### Formation energy and degree of spin polarisation near the Fermi level across crystals of space group P4/mmm

Logged here are 8 crystals of space group P4/mmm with their formation energy and degree of spin polarisation near the Fermi level, computed at the r2SCAN level using VASP. The mean atomic mass is not a calculated result. It follows directly from the formula.

```
crystal     formation energy (eV/atom)  mean atomic mass (u)  degree of spin polarisation (%)
Y2TiAlO6                         -3.40                 34.87                             64.4
Ba2TiVO6                         -3.22                 46.95                            100.0
Ba2ZrRuO6                        -2.85                 56.29                             82.7
BaHfFe2O6                        -2.20                 52.35                             60.7
LuFe2BiO6                        -1.79                 59.16                             54.8
SrTiRu2O6                        -1.62                 43.36                             15.6
ScRuBi2O6                        -1.59                 66.00                             69.0
MnFe2PdPt2                       -0.36                110.53                             54.2
```

Of the crystals listed, MnFe2PdPt2 has the highest formation energy, at -0.36 eV/atom, whilst Y2TiAlO6 has the lowest, at -3.40 eV/atom. There is a general tendency in the table for a higher mean atomic mass to go with a higher formation energy, although it does not hold for every pair. Compare Ba2ZrRuO6 and SrTiRu2O6. Although Ba2ZrRuO6 has the higher mean atomic mass (56.29 u, with 43.36 u for SrTiRu2O6), its formation energy is lower, at -2.85 eV/atom against -1.62 eV/atom. Averaged over the 3 crystals that contain iron, the formation energy is -1.45 eV/atom. For the remainder the average is -2.54 eV/atom.